### Comparing formation energy, mean nearest-neighbour distance and density of states near the Fermi level across crystals of four elements

I calculated the formation energy, mean nearest-neighbour distance and density of states near the Fermi level of 8 crystals of four elements with r2SCAN. The program used was the unnamed code. The results are collected in the table.

| crystal | formation energy (eV/atom) | mean nearest-neighbour distance (Å) | DOS within 0.2 eV of the Fermi level (states/eV per atom) |
|---|---|---|---|
| BaSrIrO4 (I4mm) | −2.140 | 2.168 | 0.5 |
| ZrTiVN3 (Imm2) | −1.616 | 2.106 | 0.5 |
| Hf4TiC2N3 (R3m) | −1.609 | 2.240 | 0.2 |
| Ti2Pb2P3Cl3 (P-6m2) | −0.736 | 2.631 | 0.3 |
| NbMo2CN2 (P-6m2) | −0.710 | 2.192 | 0.3 |
| Sr4Ga2PN (Amm2) | −0.591 | 2.777 | 0.4 |
| TiIrWMo (F-43m) | −0.356 | 2.704 | 0.7 |
| SnSb2Te2S2 (R-3m) | −0.074 | 2.911 | 0.1 |

Most crystals with a higher formation energy also show a larger mean nearest-neighbour distance. This does not have to hold for every pair. The trend does not hold for ZrTiVN3 and BaSrIrO4. ZrTiVN3 has a formation energy of −1.616 eV/atom, while BaSrIrO4 has −2.140 eV/atom. However, ZrTiVN3 has a mean nearest-neighbour distance of 2.106 Å, which is smaller than the 2.168 Å of BaSrIrO4. SnSb2Te2S2 has a mean nearest-neighbour distance of 2.911 Å. This is the largest mean nearest-neighbour distance in the table. ZrTiVN3 has the smallest mean nearest-neighbour distance, at 2.106 Å.